# Point defects in crystals that contain arsenic: defect formation energy, maximum shift of a host atom and outward shift of the neighbours

We calculated defect formation energy, maximum shift of a host atom and outward shift of the neighbours for 11 point defects in crystals that contain arsenic with PET-OMat-S+D3(BJ). UPET 0.3.1 was used for all runs. The results are listed below.

| crystal | crystal structure | defect | defect formation energy (eV) | max. shift of a host atom (Å) | mean outward shift of neighbours (Å) |
|---|---|---|---|---|---|
| GaInAs2 | P3m1 | Ga-on-In antisite, cell of 36 atoms | -0.32 | 0.135 | -0.13 |
| In5SbAsP3 | R3m | As-on-P antisite (site 2 of 3), cell of 30 atoms | 0.01 | 0.065 | 0.06 |
| AgHgAsS3 | Cc | Ag vacancy, cell of 35 atoms | 0.62 | 0.190 | -0.07 |
| Ca2Mg4Bi3As | P3m1 | Mg-on-Ca antisite (6-fold site), cell of 30 atoms | 1.87 | 0.112 | -0.10 |
| In2AsP | P3m1 | In-on-P antisite, cell of 36 atoms | 2.20 | 0.189 | 0.17 |
| Al3Ga2As2P3 | Cm | P-on-Ga antisite (next to 3 As and 1 P), cell of 30 atoms | 2.41 | 0.034 | 0.02 |
| InAs | wurtzite | In vacancy, cell of 35 atoms | 2.70 | 0.444 | -0.43 |
| B6As | R-3m | B-on-As antisite, cell of 28 atoms | 2.86 | 0.264 | -0.16 |
| AlGa5As6 | P3m1 | Ga vacancy (site 1 of 5), cell of 47 atoms | 2.87 | 0.381 | -0.24 |
| AlIn4As5 | R3m | In vacancy (site 2 of 4), cell of 29 atoms | 2.90 | 0.506 | -0.40 |
| GaAs | zinc blende | As vacancy, cell of 31 atoms | 3.06 | 0.503 | -0.24 |

The maximum shift of a host atom ranges from 0.034 Å for the P-on-Ga antisite in Al3Ga2As2P3 to 0.506 Å for the In vacancy in AlIn4As5. Where the outward shift of the neighbours is larger, the maximum shift of a host atom is mostly smaller. The Ag vacancy in AgHgAsS3 and the Ga-on-In antisite in GaInAs2 go against this tendency. The Ag vacancy in AgHgAsS3 has the larger outward shift of the neighbours of the two (-0.07 Å against -0.13 Å). Yet its maximum shift of a host atom is larger: 0.190 Å against 0.135 Å. The mean maximum shift of a host atom is 0.096 Å for crystals that contain phosphorus, of which there are 3. For the rest it is 0.317 Å.

Only neutral defects are considered. The reference for exchanged atoms is the pure elements.